### Ionisation energy and band gap of films that contain tellurium

The values in this table are calculated ionisation energy and band gap for 16 films that contain tellurium, obtained with HSE06@PBE as implemented in GPAW. The crystal structures were relaxed beforehand with PBEsol.

```
crystal           crystal structure                    film  ionisation energy (eV)  band gap (eV)
HfGeTe4(110)                 Cmc2_1                   3.8 Å                     5.4           1.84
ZnCdTeSe(11-20)                P3m1                   6.4 Å                     6.1           2.67
Zn5Te2S3(100)                    C2                  17.8 Å                     6.0           2.04
SnPb2TeSe2(010)                Imm2                  12.4 Å                     4.4           0.96
PbTe(110)                 rock salt                   9.1 Å                     4.9           1.29
Cd2TeSe(11-20)                 P3m1                   6.7 Å                     6.1           2.43
TeO2(001)                         –  9 Å, Te at the surface                     6.2           3.68
MgTe(10-10)                wurtzite                  15.8 Å                     6.3           3.25
AlInTeC(11-20)                  R3m                   3.9 Å                     5.5           2.15
Li2Te(111)             antifluorite                   7.4 Å                     5.1           3.73
ZnBeTeS(010)                     Cm                   5.8 Å                     6.2           2.46
YAgTe2(100)                 P-42_1m                   6.9 Å                     5.8           2.08
GeTe(11-20)                     R3m                  16.6 Å                     4.8           0.89
Zn2Te3O8(001)                  C2/c                  17.3 Å                     7.0           4.82
Zn2TeSe(11-20)                 P3m1                   6.2 Å                     6.2           2.95
Ge4SnTe3Se2(010)                 Cm                   4.1 Å                     4.8           1.03
```

Crystals with a larger band gap mostly have a higher ionisation energy as well. Li2Te(111) departs from this pattern relative to Cd2TeSe(11-20). Its band gap is larger, 3.73 eV against 2.43 eV, while its ionisation energy is lower, 5.1 eV against 6.1 eV. The 3 crystals that contain germanium have a mean band gap of 1.25 eV, the others one of 2.65 eV. The largest band gap in the table belongs to Zn2Te3O8(001), at 4.82 eV, and the smallest to GeTe(11-20), at 0.89 eV.